Computed values of maximum atomic spin moment and gap between filled and empty levels for point defects in crystals that contain silicon

Calculations with r2SCAN+D3(BJ) in VASP were carried out for 8 point defects in crystals that contain silicon. The table gives the resulting maximum atomic spin moment and gap between filled and empty levels. Prior to these calculations, all structures had been relaxed using PBEsol.

```
crystal,crystal structure,defect,max. spin moment of an atom (μB),gap between filled and empty levels (eV)
SiO2,C2,"Si vacancy (site 1 of 3), cell of 23 atoms",0.87,1.20
Si3N4,P6_3/m,"far pair of C dopants, cell of 28 atoms",0.39,0.90
In2Si2O7,C2/m,"Bi-doped, cell of 33 atoms",0.26,0.75
Si3Ge3N8,Pm,"Si vacancy (site 1 of 3), cell of 27 atoms",0.75,0.15
Si2GeN4,Pm,"Ge vacancy (site 2 of 2), cell of 27 atoms",0.75,0.02
Si5GeN8,R-3m,"C-doped, cell of 28 atoms",0.34,0.00
Ge2SiN4,I-42d,"Ga-doped, cell of 28 atoms",0.09,0.00
Si5SnC6,R3,"Bi-doped, cell of 48 atoms",0.10,0.00
```

- Averaged over the 4 crystals that contain germanium, the gap between filled and empty levels is 0.04 eV. For the others the average is 0.71 eV.
- Crystals with a larger maximum atomic spin moment tend to have a larger gap between filled and empty levels as well.
- Comparing the Ge vacancy in Si2GeN4 with Bi-doped In2Si2O7 gives a counterexample. The maximum atomic spin moment is larger for the Ge vacancy in Si2GeN4 (0.75 μB against 0.26 μB), while the gap between filled and empty levels is smaller (0.02 eV against 0.75 eV).